### Crystals of space group R3: band gap and mean nearest-neighbour distance

We list below the band gap and mean nearest-neighbour distance of 10 crystals of space group R3. None of these numbers is measured: all come from PBE calculations run in VASP.

```
crystal     band gap (eV)  mean nearest-neighbour distance (Å)
Pt4Bi5P3              0.0                               2.5652
Si7Ge                 0.0                               2.3541
Ta3Nb3HgSn            0.0                               2.7212
WMo                   0.0                               2.6062
Ni3Si4Ge              0.0                               2.4184
Li2HfWSe6             0.4                               2.5204
AlNi2SbO6             0.9                               1.9699
LuGa2InO6             2.2                               2.0548
MgCdGe2O6             2.3                               1.9531
MgTi2CdO6             3.1                               1.9411
```

Crystals with a larger band gap mostly have a smaller mean nearest-neighbour distance. One exception: Li2HfWSe6 has a larger band gap than Si7Ge (0.4 eV against 0.0 eV), while its mean nearest-neighbour distance is larger (2.5204 Å against 2.3541 Å).